Mean nearest-neighbour distance, bulk modulus and density of crystals of space group P6/mmm

I calculated mean nearest-neighbour distance, bulk modulus and density for 9 crystals of space group P6/mmm with PET-MAD-S 1.6, using UPET. The results are collected in the table below. I did not calculate the mean atomic mass. It is taken from the formula of each crystal.

```
crystal  mean nearest-neighbour distance (Å)  bulk modulus (GPa)  density (g/cm³)  mean atomic mass (u)
MoO3                                  1.8973               163.1            4.012                  36.0
NaZn3Al                               2.6445                56.9            4.736                  49.2
SrGa2                                 2.8013                46.5            4.954                  75.7
YGa2                                  2.6630                74.7            6.110                  76.1
Zr3NbB8                               2.0452               192.0            6.259                  37.8
In                                    3.0230                38.0            7.244                 114.8
LaAg3B2                               2.4910               111.4            8.450                  80.7
LaRu3B2                               2.3485               185.2            9.403                  77.3
Ta4Al3                                2.6358               174.8           11.604                 115.0
```

As a rule, the mean nearest-neighbour distance is smaller where the bulk modulus is higher, though not in every case. This does not hold for LaRu3B2 and MoO3. Although LaRu3B2 has the higher bulk modulus (185.2 GPa against 163.1 GPa), its mean nearest-neighbour distance of 2.3485 Å is larger than that of MoO3, 1.8973 Å. The mean bulk modulus is 162.9 GPa for the 3 crystals that contain boron and 92.3 GPa for those that do not.